The table lists the entropy at 298 K, formation energy, transverse speed of sound and heat capacity at 300 K of 8 crystals of three elements, calculated with PBEsol in VASP.

| crystal | structure | entropy at 298 K (J/(K·mol of atoms)) | formation energy (eV/atom) | transverse speed of sound (km/s) | isobaric heat capacity at 300 K (J/(K·mol of atoms)) |
|---|---|---|---|---|---|
| MgHf2B6 | R-3m | 13.5 | -0.72 | 5.00 | 16.4 |
| HfBeSi | P6_3/mmc | 20.8 | -0.70 | 3.82 | 19.5 |
| TaWN | P4/nmm | 24.5 | -0.85 | 3.33 | 20.9 |
| MgZnO2 | Cm | 18.9 | -2.10 | 3.16 | 19.2 |
| ZrTi2Os3 | P-3m1 | 29.7 | -0.61 | 2.99 | 23.4 |
| Li3AuO | Pm-3m | 23.8 | -1.19 | 2.37 | 20.9 |
| Mg6BiSb3 | Cm | 39.2 | -0.34 | 2.02 | 24.3 |
| ZnCdSe2 | P-4m2 | 39.7 | -0.60 | 1.93 | 24.0 |

Formation energy and heat capacity at 300 K tend to rise together, with a higher formation energy mostly paired with a higher heat capacity at 300 K. One exception is MgHf2B6. Its formation energy is higher than that of Li3AuO, -0.72 eV/atom against -1.19 eV/atom, but its heat capacity at 300 K is lower, 16.4 J/(K·mol of atoms) against 20.9 J/(K·mol of atoms). At -0.34 eV/atom, the formation energy of Mg6BiSb3 is the highest in the table. At -2.10 eV/atom, that of MgZnO2 is the lowest.